The degree of spin polarisation near the Fermi level and volume per atom of the 8 crystals of four elements in the following table are calculated values, obtained with PBEsol as implemented in the unnamed code.

\begin{tabular}{lrr}
\hline
crystal & degree of spin polarisation (\%) & volume per atom (Å³) \\
\hline
ScTiAl2O6 (R3) & 99.99 & 9.6 \\
Mn2GaCo4Sn (R-3m) & 76.02 & 12.0 \\
Sr2TiRuO6 (P4/mmm) & 18.18 & 11.8 \\
CrW2MoN4 (Cm) & 16.16 & 9.6 \\
MnCoNiPt (Pmm2) & 13.64 & 12.3 \\
TiNiBi2Te6 (R3) & 11.99 & 28.8 \\
MnAlNiIr (Pmmm) & 11.78 & 12.7 \\
Zr3Co3SiGe2 (P-6) & 5.47 & 14.8 \\
\hline
\end{tabular}

The volume per atom and the degree of spin polarisation near the Fermi level tend to move in opposite directions: where the volume per atom is larger, the degree of spin polarisation near the Fermi level is mostly lower. The tendency does not hold for every pair. Mn2GaCo4Sn has the larger volume per atom (12.0 Å³ against 9.6 Å³ for CrW2MoN4), yet its degree of spin polarisation near the Fermi level of 76.02 % is higher than that of CrW2MoN4, at 16.16 %.

Although the volume per atom of Mn2GaCo4Sn (12.0 Å³) is almost equal to that of Sr2TiRuO6 (11.8 Å³), their degrees of spin polarisation near the Fermi level differ markedly, at 76.02 % and 18.18 %. Taken separately, the 3 crystals that contain nickel average 17.9 Å³ in volume per atom, and the rest average 11.6 Å³.